For 17 crystals of space group I4/mmm the volume per atom, density and density of states near the Fermi level were computed with r2SCAN, using VASP, and the results are listed below. The average atomic mass is just a consequence of the composition, so it is not an output of the calculations.

```
crystal     volume per atom (Å³)  density (g/cm³)  mean atomic mass (u)  DOS within 0.2 eV of the Fermi level (states/eV per atom)
LiCu2P2                     14.1             4.62                 39.20                                                        0.2
SrAl4                       22.2             2.93                 39.11                                                        0.2
BaIr2B2                     17.8            10.13                108.68                                                        0.2
BaAl4                       23.7             3.44                 49.05                                                        0.3
SrAg2Si2                    20.2             5.91                 71.91                                                        0.3
Zn3Ge                       15.5             7.18                 67.19                                                        0.3
NbNi3                       12.1             9.26                 67.25                                                        0.4
InAu4Sn2Sb                  23.0            11.37                157.73                                                        0.4
Sc2Ge2B                     19.3             4.24                 49.20                                                        0.5
CaNi2As2                    16.4             6.24                 61.46                                                        0.5
Sr2IrO4                     14.0             7.33                 61.64                                                        0.5
SrSnBi2                     31.5             8.22                156.07                                                        0.5
Ti3Co4                      13.2             6.79                 54.19                                                        0.6
LaFe2P2                     15.8             6.57                 62.51                                                        0.7
TlNi2S2                     18.2             7.05                 77.18                                                        0.9
La2Bi                       34.3             7.84                162.27                                                        1.2
NiMo2                       14.2             9.78                 83.53                                                        1.4
```

The highest density in the table belongs to InAu4Sn2Sb (11.37 g/cm³), and the lowest to SrAl4 (2.93 g/cm³). In most cases, a crystal whose mean atomic mass is higher also has a density that is higher. An example that does not fit is SrAg2Si2 against Sr2IrO4: 71.91 u against 61.64 u in mean atomic mass, but 5.91 g/cm³ against 7.33 g/cm³ in density, so the density of SrAg2Si2 is lower. The volume per atom explains why SrAg2Si2 is less dense than Sr2IrO4 despite its heavier atoms. In SrAg2Si2 it is 20.2 Å³, in Sr2IrO4 it is 14.0 Å³, and density is mean atomic mass divided by that volume.